Here I collect 7 crystals of two elements together with their volume per atom, density of states at the Fermi level, density and bulk modulus. All values come from my own PBEsol calculations in GPAW 26.7.0.

```
crystal   structure  volume per atom (Å³)  DOS at the Fermi level (states/eV per atom)  density (g/cm³)  bulk modulus (GPa)
MgSc      CsCl type                 22.55                                        1.323            2.550                52.3
WPb2         P6_222                 21.52                                        0.657           15.389               111.6
Pt3Pb    Cu3Au type                 16.81                                        0.305           19.566               202.6
Ti3Ag    Cu3Au type                 16.42                                        2.206            6.358               127.7
MnPd      CsCl type                 14.51                                        0.594            9.233               156.6
HfC       rock salt                 12.31                                        0.149           12.847               255.6
TaN       NiAs type                 10.62                                        0.279           15.245               354.0
```

As a rough rule, the higher the bulk modulus, the smaller the volume per atom, with some exceptions. I would point to Pt3Pb and Ti3Ag as a case that goes against this. Although Pt3Pb has the higher bulk modulus (202.6 GPa, compared with 127.7 GPa), its volume per atom (16.81 Å³) is larger than that of Ti3Ag (16.42 Å³).